**Crystals that contain potassium: effective electron mass, minimum direct gap and density**

Table of effective electron mass, minimum direct gap and density for 11 crystals that contain potassium. The calculations were done in GPAW 26.7.0 with SCAN.

| crystal | electron mass (mₑ) | minimum direct gap (eV) | density (g/cm³) |
|---|---|---|---|
| KSr2AsBr2 (P-6m2) | 0.3 | 0.9 | 3.657 |
| KPO3 (R3m) | 0.6 | 3.9 | 2.385 |
| KZnP (P-6m2) | 0.5 | 1.3 | 3.128 |
| KI (CsCl type) | 0.3 | 4.4 | 3.556 |
| K2SiF6 (Fm-3m) | 0.6 | 8.5 | 2.849 |
| KTaO3 (cubic perovskite) | 0.4 | 3.2 | 7.040 |
| KZnSb (P-6m2) | 0.1 | 0.7 | 4.077 |
| KZnAs (P-6m2) | 0.1 | 0.7 | 3.812 |
| KF (rock salt) | 0.5 | 6.9 | 2.623 |
| KPbBr3 (cubic perovskite) | 0.2 | 1.8 | 3.943 |
| KNO3 (R3m) | 2.6 | 3.6 | 2.268 |

The 3 crystals that contain zinc have a mean minimum direct gap of 0.9 eV. For the others the mean is 4.2 eV. There is a general tendency for a larger minimum direct gap to come with a larger effective electron mass.

Not every pair follows it. For KI the minimum direct gap is 4.4 eV and for KZnP it is 1.3 eV, but the effective electron mass of KI (0.3 mₑ) is smaller than that of KZnP (0.5 mₑ). Same story for KF versus KNO3. The minimum direct gap of KF is larger, 6.9 eV compared with 3.6 eV, but its effective electron mass is smaller, at 0.5 mₑ against 2.6 mₑ for KNO3.